## Volume per atom and density of crystals of space group I4_1/amd

For 13 crystals of space group I4_1/amd, the volume per atom and density given below were obtained from SevenNet-0+D3(BJ) calculations performed with SevenNet 0.13.0. The mean atomic mass was obtained from the formula and not from the calculations.

| crystal | mean atomic mass (u) | volume per atom (Å³) | density (g/cm³) |
|---|---|---|---|
| H2O | 6.0 | 6.2 | 1.61 |
| LiScO2 | 21.0 | 10.0 | 3.48 |
| NaLaS2 | 56.5 | 24.4 | 3.84 |
| ZrO2 | 41.1 | 14.7 | 4.63 |
| MgZnO2 | 30.4 | 9.6 | 5.25 |
| HfO2 | 70.2 | 14.0 | 8.29 |
| HfSiO4 | 45.1 | 10.8 | 6.92 |
| ScAlN2 | 25.0 | 9.9 | 4.18 |
| ScInN2 | 46.9 | 12.0 | 6.50 |
| TiO2 | 26.6 | 11.5 | 3.84 |
| SiO2 | 20.0 | 8.6 | 3.89 |
| LiLuO2 | 53.5 | 11.4 | 7.78 |
| BaCu2O2 | 59.3 | 16.4 | 6.00 |

The density is highest for HfO2 (8.29 g/cm³) and lowest for H2O (1.61 g/cm³). There is a tendency for the density to increase along with the mean atomic mass: crystals with a higher mean atomic mass mostly have a higher density.

One departure from the trend involves NaLaS2 and MgZnO2: NaLaS2 has the higher mean atomic mass of the two (56.5 u versus 30.4 u) but the lower density (3.84 g/cm³ versus 5.25 g/cm³). The lower density of NaLaS2 relative to MgZnO2, despite its heavier atoms, follows from its larger volume per atom: 24.4 Å³ for NaLaS2 and 9.6 Å³ for MgZnO2. Density being the ratio of mean atomic mass to volume per atom, no further explanation is needed. Down the group, the density increases at each step: TiO2 3.84 g/cm³, ZrO2 4.63 g/cm³, HfO2 8.29 g/cm³.